With LDA in FLEUR MaX-R8.1, the band gaps were calculated for 17 crystals of space group C2/m that contain oxygen. The table collects the results. These calculations start from structures that had already been relaxed with PBEsol. The mean atomic mass is not a result of the calculations. It follows directly from the chemical formula.

| crystal | mean atomic mass (u) | band gap (eV) |
|---|---|---|
| Ba2LaTaO6 | 69.05 | 3.533 |
| KY2AgO4 | 48.60 | 1.986 |
| ZrHf2GeO8 | 54.07 | 1.912 |
| AlInCu2O4 | 41.61 | 0.997 |
| Li3InCo2O6 | 29.12 | 0.858 |
| GeSn3O8 | 46.40 | 0.835 |
| GaInCu2O4 | 46.95 | 0.549 |
| CrAgO2 | 47.97 | 0.468 |
| AlGaAg2O4 | 47.06 | 0.236 |
| Bi4PBrO4 | 101.08 | 0.231 |
| TiO | 31.93 | 0.000 |
| AlRuBi2O6 | 64.20 | 0.000 |
| BaBiO3 | 78.86 | 0.000 |
| Hf2NbGeO8 | 54.21 | 0.000 |
| MnFeO2 | 35.70 | 0.000 |
| NaLiMo2O4 | 35.73 | 0.000 |
| MgFeO2 | 28.04 | 0.000 |

Sorting the entries by mean atomic mass does not put them in any recognisable order of band gap. With mean atomic mass values of 54.07 u and 54.21 u, ZrHf2GeO8 and Hf2NbGeO8 are almost alike in this respect. Their band gap, however, differs clearly, at 1.912 eV and 0.000 eV.

Usually, LDA underestimates band gaps relative to measured ones.